Calculated energy of the first bright exciton and exciton binding energy for a set of crystals that contain tin

Listed below are 8 crystals that contain tin together with their energy of the first bright exciton and exciton binding energy. These quantities were computed with G0W0+BSE, and the calculations were run in VASP. The atomic positions and cell shapes were taken from earlier relaxations carried out with HSE06.

```
crystal            first bright exciton (eV)  binding energy of the lowest direct exciton (eV)
Ti2SnPbO6 (I4mm)                         3.6                                               0.4
Si5SnN8 (Pm)                             4.7                                               0.6
BaSnPbO4 (Cmc2_1)                        4.2                                               0.6
GeSnO4 (I-4)                             5.2                                               1.2
Li8GeSnO8 (Amm2)                         4.9                                               1.3
Li8TiSnO8 (Amm2)                         4.8                                               1.5
SnSiO4 (F-43m)                           6.0                                               1.8
Li2SnF6 (P321)                           8.2                                               2.7
```

The exciton binding energy and the energy of the first bright exciton vary largely in the same direction: a larger exciton binding energy usually coincides with a higher energy of the first bright exciton. One deviation concerns Li8TiSnO8 and GeSnO4. The exciton binding energy is larger for Li8TiSnO8, at 1.5 eV against 1.2 eV, but the energy of the first bright exciton of Li8TiSnO8, 4.8 eV, is lower than that of GeSnO4, 5.2 eV.